For 8 crystals of two elements, the table gives the mean nearest-neighbour distance and density as obtained from PBEsol calculations carried out with VASP. The mean atomic mass in the table is not a result of the calculations but follows directly from the chemical formula.

| crystal | structure | mean atomic mass (u) | mean nearest-neighbour distance (Å) | density (g/cm³) |
|---|---|---|---|---|
| Ba3P | P6_3/mcm | 110.74 | 3.0862 | 3.4 |
| AuP2 | P2_1/c | 86.31 | 2.2654 | 7.8 |
| Sr3Ca4 | Cm | 60.45 | 3.9308 | 2.2 |
| Li3Bi | I4/mmm | 57.45 | 2.8763 | 5.2 |
| Cu3N | ReO3 type | 51.16 | 1.8848 | 6.3 |
| MoS3 | Imma | 48.03 | 2.2304 | 4.3 |
| Ti3O5 | C2/m | 27.95 | 1.9384 | 4.4 |
| SiN2 | Pa-3 | 18.70 | 1.6065 | 4.2 |

As a rule, though not always, a crystal with a higher mean atomic mass also has a larger mean nearest-neighbour distance. Ba3P and Sr3Ca4 go against this trend. Ba3P has the higher mean atomic mass of the two (110.74 u against 60.45 u), yet its mean nearest-neighbour distance, 3.0862 Å, is smaller than that of Sr3Ca4, 3.9308 Å. Of the crystals listed, Sr3Ca4 has the largest mean nearest-neighbour distance, 3.9308 Å, and SiN2 the smallest, 1.6065 Å.